**Computed lattice parameter a, elastic constant C44, elastic constant C12 and elastic constant C11 of selected crystals of the CsCl type**

This table lists the lattice parameter a, elastic constant C44, elastic constant C12 and elastic constant C11 of 10 crystals of the CsCl type, calculated with LDA in VASP 6.6.1.

```json
[
  {"crystal": "TiZn", "a (Å)": 3.0670, "C44 (GPa)": 112.64, "C12 (GPa)": 123.9, "C11 (GPa)": 169.00},
  {"crystal": "AlCu", "a (Å)": 2.9294, "C44 (GPa)": 54.67, "C12 (GPa)": 139.5, "C11 (GPa)": 131.46},
  {"crystal": "ZnCu", "a (Å)": 2.8771, "C44 (GPa)": 104.41, "C12 (GPa)": 148.2, "C11 (GPa)": 159.16},
  {"crystal": "AlCo", "a (Å)": 2.7987, "C44 (GPa)": 157.27, "C12 (GPa)": 150.3, "C11 (GPa)": 321.91},
  {"crystal": "ZnAu", "a (Å)": 3.1018, "C44 (GPa)": 60.50, "C12 (GPa)": 155.7, "C11 (GPa)": 164.00},
  {"crystal": "CdPd", "a (Å)": 3.1848, "C44 (GPa)": 85.32, "C12 (GPa)": 158.2, "C11 (GPa)": 145.08},
  {"crystal": "AlRu", "a (Å)": 2.9585, "C44 (GPa)": 140.54, "C12 (GPa)": 171.1, "C11 (GPa)": 359.96},
  {"crystal": "AlRh", "a (Å)": 2.9536, "C44 (GPa)": 123.02, "C12 (GPa)": 172.2, "C11 (GPa)": 331.07},
  {"crystal": "AlIr", "a (Å)": 2.9779, "C44 (GPa)": 140.48, "C12 (GPa)": 217.2, "C11 (GPa)": 344.68},
  {"crystal": "VRu", "a (Å)": 2.9510, "C44 (GPa)": 110.00, "C12 (GPa)": 248.2, "C11 (GPa)": 381.39}
]
```

The values of the lattice parameter a and of the elastic constant C44 appear unrelated across these crystals. Values of the lattice parameter a lie between 2.7987 Å, for AlCo, and 3.1848 Å, for CdPd.